# Computed maximum shift of a host atom, outward shift of the neighbours and density of states near the Fermi level for point defects in crystals that contain boron

Calculated maximum shift of a host atom, outward shift of the neighbours and density of states near the Fermi level for 14 point defects in crystals that contain boron follow. Method: PBE, program: VASP 6.6.1.

```
crystal	crystal structure	defect	max. shift of a host atom (Å)	mean outward shift of neighbours (Å)	DOS within 0.4 eV of the Fermi level (states/eV per atom)
TaAlB4	Pmmm	Al-on-B antisite (site 1 of 2), cell of 24 atoms	0.2	0.19	0.21
AlInBAs3	P3m1	As-on-In antisite, cell of 24 atoms	0.1	0.02	0.14
TiBeB	P-6m2	Ti-on-Be antisite, cell of 24 atoms	0.2	0.10	0.36
TiB2	P6/mmm	B vacancy, cell of 23 atoms	0.0	0.03	0.27
W3MoB8	P3m1	W vacancy (site 2 of 3), cell of 47 atoms	0.1	-0.05	0.28
Ni2B	I4/mcm	Ni-on-B antisite, cell of 24 atoms	0.1	0.10	0.77
YB2C2	P4/mbm	Y vacancy, cell of 29 atoms	0.1	0.02	0.11
LaB2C2	P4/mbm	B-on-C antisite, cell of 30 atoms	0.1	0.08	0.17
LiBC5	Amm2	C vacancy (site 1 of 3), cell of 27 atoms	0.2	0.08	0.10
ZrAlB4	Pmmm	Zr-on-Al antisite, cell of 24 atoms	0.0	0.03	0.17
Be2B	antifluorite	B vacancy, cell of 47 atoms	0.1	0.13	0.24
Ti6Si2B	P-62m	Ti vacancy (14-fold site), cell of 26 atoms	0.1	0.09	0.90
NaPt3B	P6/mmm	B vacancy, cell of 29 atoms	0.1	-0.04	0.37
GaInBAs3	P3m1	In-on-Ga antisite, cell of 24 atoms	0.1	0.12	0.07
```

Density of states near the Fermi level and maximum shift of a host atom show no clear relation in this table. For the 3 crystals that contain titanium, the mean density of states near the Fermi level comes to 0.51 states/eV per atom. The other crystals give 0.24 states/eV per atom.